# Calculated maximum shift of a host atom, outward shift of the neighbours and defect formation energy of point defects in crystals that contain selenium

The following table contains calculated maximum shift of a host atom, outward shift of the neighbours and defect formation energy for 12 point defects in crystals that contain selenium. The calculations were done with PET-MAD-S 1.6 in UPET 0.3.1.

```
crystal	crystal structure	defect	max. shift of a host atom (Å)	mean outward shift of neighbours (Å)	defect formation energy (eV)
Hg2SeS	P3m1	Se vacancy, cell of 35 atoms	0.562	0.55	1.926
Cd3TeSeS	P3m1	Te-on-S antisite, cell of 24 atoms	0.312	0.19	0.441
SnPb4Se5	R-3m	Pb vacancy (site 2 of 2), cell of 29 atoms	0.163	0.11	1.308
Sb2TeSe2	–	Sb vacancy (next to 3 Se and 3 Te), sheet, cell of 34 atoms	0.289	0.02	1.168
HgCdSe2	R3m	Se-on-Hg antisite, cell of 28 atoms	0.139	0.04	1.873
BiSbTe2Se	–	Sb-on-Bi antisite, sheet, cell of 35 atoms	0.078	-0.02	0.313
Zn2SeS	P-4m2	S-on-Se antisite, cell of 32 atoms	0.081	-0.08	-0.308
BiSbSe3	–	Sb vacancy, sheet, cell of 34 atoms	0.188	0.10	1.792
AlGaAg2Se4	I-4	Ag-on-Al antisite, cell of 32 atoms	0.183	0.16	3.239
MgSn2Pb2Se5	Imm2	Se-on-Pb antisite (site 2 of 2), cell of 30 atoms	0.385	0.08	2.143
MgPbSeC	R3m	Se-on-C antisite, cell of 28 atoms	0.376	0.35	-5.493
BeCd3Se2S2	Cmm2	Cd-on-Be antisite, cell of 32 atoms	0.374	0.35	0.518
```

As a rule, though with some exceptions, I find a larger outward shift of the neighbours for crystals whose maximum shift of a host atom is larger. For the Sb vacancy in Sb2TeSe2 and the Pb vacancy in SnPb4Se5, the trend is reversed: the Sb vacancy in Sb2TeSe2 has the larger maximum shift of a host atom of the two (0.289 Å and 0.163 Å), but the outward shift of the neighbours of the Sb vacancy in Sb2TeSe2 (0.02 Å) is smaller than that of the Pb vacancy in SnPb4Se5 (0.11 Å). The smallest outward shift of the neighbours in this set is that of the S-on-Se antisite in Zn2SeS (-0.08 Å), and the largest is that of the Se vacancy in Hg2SeS (0.55 Å).

Defect energies refer to neutral defects, with atoms exchanged with the pure elements.